Below are 8 films with (110) faces with their mean nearest-neighbour distance, maximum atomic spin moment and work function. The values come from PBEsol calculations in GPAW.

| crystal | crystal structure | film | mean nearest-neighbour distance (Å) | max. spin moment of an atom (μB) | work function (eV) |
|---|---|---|---|---|---|
| FeCo(110) | CsCl type | 11.9 Å | 2.402 | 2.824 | 5.005 |
| ZnAlGa2Co4(110) | – | 8 Å, Zn at the surface | 2.422 | 0.296 | 4.904 |
| Al2CoRu(110) | P4/mmm | 4.1 Å | 2.437 | 0.984 | 4.805 |
| Fe2CoPd(110) | P4/mmm | 7.6 Å | 2.439 | 2.923 | 4.803 |
| AlFe(110) | CsCl type | 6.0 Å | 2.458 | 1.756 | 4.810 |
| Fe3Sn(110) | Fm-3m | 6.3 Å | 2.528 | 2.505 | 4.606 |
| TiTa2(110) | – | 14 Å, Ti at the surface | 2.745 | 0.478 | 4.096 |
| Ti6Zn2HgSn3(110) | – | 7 Å, Zn at the surface | 2.787 | 0.524 | 4.228 |

The largest work function belongs to FeCo(110) (5.005 eV) and the smallest to TiTa2(110) (4.096 eV). The mean nearest-neighbour distance tends to fall as the work function rises. The tendency does not hold for AlFe(110) and Al2CoRu(110). Although AlFe(110) has the larger work function of the two (4.810 eV, 4.805 eV), its mean nearest-neighbour distance of 2.458 Å is larger than the 2.437 Å of Al2CoRu(110). For the 4 crystals that contain cobalt, the mean work function is 4.879 eV. The remaining crystals give 4.435 eV.